### Calculated electron affinity, ionisation energy and band gap of sheets that contain selenium

Collected here are the electron affinity, ionisation energy and band gap of 7 sheets that contain selenium. None of the values is taken from experiment, since each was obtained in an MS2 calculation with GPAW. All calculations start from crystal structures that had been relaxed beforehand with PBE+D3(BJ).

```
crystal           form  electron affinity (eV)  ionisation energy (eV)  band gap (eV)
HfSe2         2 layers                     5.1                   5.701           0.58
PtSe2     single layer                     4.3                   5.803           1.48
Al2SeS        2 layers                     4.1                   6.104           2.05
ZrSe2         4 layers                     5.3                   5.779           0.46
InSe          3 layers                     4.6                   5.664           1.11
Bi2Te2Se      2 layers                     4.6                   5.155           0.53
MoSe2         3 layers                     4.2                   5.186           1.04
```

A general tendency emerges from the data, in that a smaller band gap is usually found in crystals with a larger electron affinity. An exception to the trend appears when HfSe2 is compared with Bi2Te2Se. The electron affinity of HfSe2, 5.1 eV, is larger than that of Bi2Te2Se, 4.6 eV, and still its band gap is larger, 0.58 eV against 0.53 eV.